For 12 point defects in crystals that contain calcium, I calculated the gap between filled and empty levels and maximum atomic spin moment with HSE06, using VASP 6.6.1. The values are collected below. The crystal structures had been relaxed with r2SCAN before these calculations.

```
crystal	crystal structure	defect	gap between filled and empty levels (eV)	max. spin moment of an atom (μB)
CaGe2O5	P-1	B-doped, cell of 32 atoms	2.3	0.51
CaAl2O4	P2_1/m	3.12% P	2.2	0.35
CaF2	fluorite	Zr-doped, cell of 24 atoms	1.8	1.41
CaBr2	–	Br vacancy, sheet, cell of 35 atoms	1.7	0.09
RbCaF3	cubic perovskite	F vacancy, cell of 39 atoms	1.4	0.04
CaFeSeO	Pnma	Fe interstitial, cell of 33 atoms	1.0	3.54
CaCl2	fluorite	Te-doped, cell of 48 atoms	1.0	0.43
CaLi2SiO4	I-42m	Ca-on-Li antisite, cell of 32 atoms	0.7	0.38
Ca2NiN2	I4/mmm	In-doped, cell of 30 atoms	0.7	1.25
CaBe2As2	P-3m1	As vacancy, cell of 44 atoms	0.1	0.07
Na3CaYSe4	P-43m	Ca-on-Y antisite, cell of 36 atoms	0.1	0.10
CaO	rock salt	Si-doped, cell of 32 atoms	0.0	0.53
```

Within this table, knowing the gap between filled and empty levels of a crystal tells one little about its maximum atomic spin moment.